VASP 6.6.1 was used to calculate the minimum direct gap, surface energy and mean nearest-neighbour distance of 8 films with (110) faces that contain selenium with PBEsol, and the results were entered in the table.

```
crystal        crystal structure    film  minimum direct gap (eV)  surface energy (J/m²)  mean nearest-neighbour distance (Å)
Pb3TeSe2(110)               P2/m  11.4 Å                    0.430                    0.4                               2.9178
HgSe(110)            zinc blende   8.8 Å                    0.536                    0.2                               2.5934
InCuSe2(110)               I-42d  10.2 Å                    0.546                    0.4                               2.4144
SrMgSe2(110)              P4/mmm   5.9 Å                    1.452                    0.3                               2.7594
Ga2SeS(110)               Pmn2_1  10.4 Å                    1.458                    0.5                               2.3321
MgCdSe2(110)               I-42d   6.4 Å                    2.061                    0.4                               2.5397
ZnSe(110)            zinc blende   4.0 Å                    2.429                    0.3                               2.3645
BeSe(110)            zinc blende   9.1 Å                    2.823                    0.6                               2.1830
```

BeSe(110) showed the largest minimum direct gap in the table (2.823 eV), while the smallest minimum direct gap, 0.430 eV, was found for Pb3TeSe2(110). The crystals with the larger minimum direct gap generally had the smaller mean nearest-neighbour distance. The tendency did not hold for SrMgSe2(110) and HgSe(110). With a larger minimum direct gap (1.452 eV against 0.536 eV), SrMgSe2(110) nevertheless had the larger mean nearest-neighbour distance of the two (2.7594 Å against 2.5934 Å).